# Minimum direct gap and ionisation energy in a set of films that contain lithium

Quantum ESPRESSO was used with PBEsol for all entries. The table holds minimum direct gap and ionisation energy. It covers 7 films that contain lithium. Before these calculations, the structures were relaxed. The method for that step was PBE.

| crystal | crystal structure | film | minimum direct gap (eV) | ionisation energy (eV) |
|---|---|---|---|---|
| Li3LaSeC(11-20) | P3m1 | 8.1 Å | 1.149 | 3.282 |
| Li2O(111) | antifluorite | 13.4 Å | 2.990 | 3.982 |
| Li2ZnCdP2(11-20) | R3m | 4.2 Å | 1.406 | 4.247 |
| Li2S(111) | antifluorite | 9.9 Å | 3.572 | 4.702 |
| LiSbSe2(010) | Cm | 11.4 Å | 0.617 | 5.029 |
| LiNO2(110) | Imm2 | 13.9 Å | 2.033 | 6.246 |
| LiAgF2(110) | I-42d | 9.2 Å | 1.795 | 6.257 |

Among these crystals, Li2S(111) has the largest minimum direct gap. LiSbSe2(010) has the smallest one. There is no clear trend between the minimum direct gap and the ionisation energy. High and low values are mixed.